**Debye temperature, elastic constant C33, lattice parameter c and volume per atom of crystals of the WC type**

The table gives calculated values of the Debye temperature, elastic constant C33, lattice parameter c and volume per atom for 6 crystals of the WC type. The calculations were done in LAMMPS 22 Jul 2025 with EAM.

| crystal | elastic Debye temperature (K) | C33 (GPa) | c (Å) | volume per atom (Å³) |
|---|---|---|---|---|
| CoPt | 273.1 | 312 | 4.127 | 12.692 |
| CoCu | 387.3 | 268 | 4.177 | 11.488 |
| NiPd | 298.0 | 246 | 4.327 | 13.268 |
| FePd | 303.7 | 229 | 4.336 | 13.310 |
| CoAg | 300.2 | 202 | 4.433 | 14.279 |
| CuAg | 254.2 | 176 | 4.428 | 14.921 |

The highest elastic constant C33 is found for CoPt and the lowest for CuAg, with values of 312 GPa and 176 GPa. In most cases, a crystal with a larger lattice parameter c has a lower elastic constant C33. CoAg departs from this tendency: its lattice parameter c is larger than that of CuAg (4.433 Å against 4.428 Å), yet its elastic constant C33 is higher (202 GPa against 176 GPa). The mean elastic constant C33 is 261 GPa for the 3 crystals that contain cobalt and 217 GPa for the others.